Calculated maximum atomic spin moment and maximum gap near the Fermi level of point defects in crystals that contain silicon

Included here are 11 point defects in crystals that contain silicon, each with its maximum atomic spin moment and maximum gap near the Fermi level. The calculations were carried out in VASP at the r2SCAN level. Before these calculations, all geometries had been optimised using LDA.

\begin{tabular}{lrrrr}
\hline
crystal & crystal structure & defect & max. spin moment of an atom (μB) & max. gap near the Fermi level (eV) \\
\hline
SnSiO4 & Cmmm & Si vacancy, cell of 23 atoms & 0.53 & 3.1 \\
Ag2SiTeO6 & R3 & Bi-doped, cell of 40 atoms & 0.14 & 1.1 \\
SiGeSnN4 & P2\_1/m & Ge vacancy, cell of 27 atoms & 0.70 & 0.8 \\
Si3N4 & P31c & C-doped, cell of 28 atoms & 0.39 & 3.2 \\
SiO2 & P3\_221 & Si vacancy, cell of 26 atoms & 0.83 & 4.3 \\
Si3Ge3N8 & Pm & Si-on-N antisite (site 8 of 8), cell of 28 atoms & 0.18 & 2.5 \\
SiGeO4 & Pc & Ga-doped, cell of 24 atoms & 0.20 & 4.9 \\
Si2GeN4 & P2\_1/m & S-doped, cell of 28 atoms & 0.32 & 1.6 \\
Si5GeN8 & I-4 & Si vacancy (site 2 of 2), cell of 55 atoms & 0.45 & 3.1 \\
SiGeN2O & Cc & 25\% Al & 0.20 & 4.3 \\
Mg2SiSnN4 & I-4 & N interstitial, cell of 33 atoms & 0.42 & 1.4 \\
\hline
\end{tabular}

Across these entries, maximum gap near the Fermi level does not follow maximum atomic spin moment in any obvious way.